# Sheets that contain selenium: ionisation energy, minimum direct gap and electron affinity

Below are 12 sheets that contain selenium. For each one, the table gives ionisation energy, minimum direct gap and electron affinity. The values come from HSE06+D3(BJ) calculations in VASP. Geometry: relaxed with PBE+D3(BJ) before the calculations shown here.

| crystal | form | ionisation energy (eV) | minimum direct gap (eV) | electron affinity (eV) |
|---|---|---|---|---|
| As2Se3 | 2 layers | 5.370 | 0.915 | 4.52 |
| GeSn2Se6 | single layer | 6.335 | 0.998 | 5.34 |
| Bi2Se2S | parallel, Se over Bi | 5.995 | 1.107 | 4.92 |
| Sb2Te2Se | single layer | 5.123 | 1.257 | 4.14 |
| Sb2Se3 | 2 layers | 5.328 | 1.355 | 4.11 |
| InSe | 3 layers | 5.878 | 1.578 | 4.36 |
| Sb4Se3S3 | 2 layers | 5.476 | 1.656 | 4.00 |
| SnSeS | single layer | 6.678 | 1.823 | 5.02 |
| GaInSe2 | 2 layers | 6.068 | 1.840 | 4.27 |
| GaSe | 3 layers | 5.747 | 2.143 | 3.63 |
| GeAsSe | 3 layers | 6.093 | 2.426 | 3.74 |
| Al2SeS | single layer | 6.609 | 3.524 | 3.74 |

Sort the crystals by electron affinity. The minimum direct gap then mostly falls along the list. So a larger electron affinity tends to go with a smaller minimum direct gap. The tendency does not hold for SnSeS and Sb2Te2Se. The electron affinity is 5.02 eV for SnSeS and 4.14 eV for Sb2Te2Se. The minimum direct gap is 1.823 eV for SnSeS and 1.257 eV for Sb2Te2Se, so larger for SnSeS. The minimum direct gap ranges from 0.915 eV for As2Se3 to 3.524 eV for Al2SeS.